# Calculated band gap, formation energy and volume per atom of crystals of space group R3m that contain phosphorus

We ran PW91 calculations in SIESTA for 8 crystals of space group R3m that contain phosphorus. The table shows the resulting band gap, formation energy and volume per atom. The mean atomic mass is not a calculated result. It follows from the formula.

| crystal | band gap (eV) | formation energy (eV/atom) | mean atomic mass (u) | volume per atom (Å³) |
|---|---|---|---|---|
| Al4Ga3As2P5 | 1.030 | −0.545 | 44.4 | 22.00 |
| Al7Sb4P3 | 0.380 | −0.335 | 54.9 | 26.31 |
| Ga3In4As2P5 | 0.234 | −0.290 | 69.5 | 25.31 |
| Ga7Sb4P3 | 0.000 | −0.203 | 76.3 | 26.40 |
| In7Sb4P3 | 0.000 | −0.131 | 98.8 | 32.42 |
| In5Sb4P | 0.000 | −0.128 | 109.2 | 34.80 |
| Ga3In2Sb4P | 0.000 | −0.121 | 95.7 | 31.13 |
| B7Sb4P3 | 0.417 | 0.165 | 46.8 | 15.83 |

Crystals that contain indium (4 of them) average 0.059 eV in band gap, the rest 0.457 eV. In most cases, the crystal with the larger band gap has the lower mean atomic mass.

PW91 usually gives volumes slightly larger than measured, so densities come out slightly too low.